**Band gaps of crystals that contain oxygen**

Below are band gaps of 10 crystals that contain oxygen, calculated with mBJ using VASP. The crystal structures were relaxed beforehand with r2SCAN. The mean atomic mass follows directly from each formula and is not a result of the calculations.

| crystal | structure | band gap (eV) | mean atomic mass (u) |
|---|---|---|---|
| MgZnO2 | Pm | 3.5 | 30.42 |
| YScAl2O6 | P-3m1 | 5.4 | 28.38 |
| Na2CO3 | C2/m | 7.5 | 17.66 |
| CaGe2O5 | P-1 | 4.7 | 33.17 |
| Na3TaO8 | I-42m | 5.6 | 31.49 |
| Ca2NbBiO6 | I4/m | 2.6 | 47.80 |
| ScZn4AlO7 | P6_3/mmc | 3.6 | 34.27 |
| BaSnO3 | cubic perovskite | 2.2 | 60.81 |
| LaNbO4 | P-4m2 | 2.3 | 49.30 |
| TaNbIn2O8 | P2 | 4.5 | 52.62 |

Band gap ranges from 2.2 eV for BaSnO3 up to 7.5 eV for Na2CO3. Crystals with a higher mean atomic mass mostly have a smaller band gap. Compare CaGe2O5 with MgZnO2. CaGe2O5 has the higher mean atomic mass, 33.17 u against 30.42 u, and still its band gap of 4.7 eV is larger than the 3.5 eV of MgZnO2.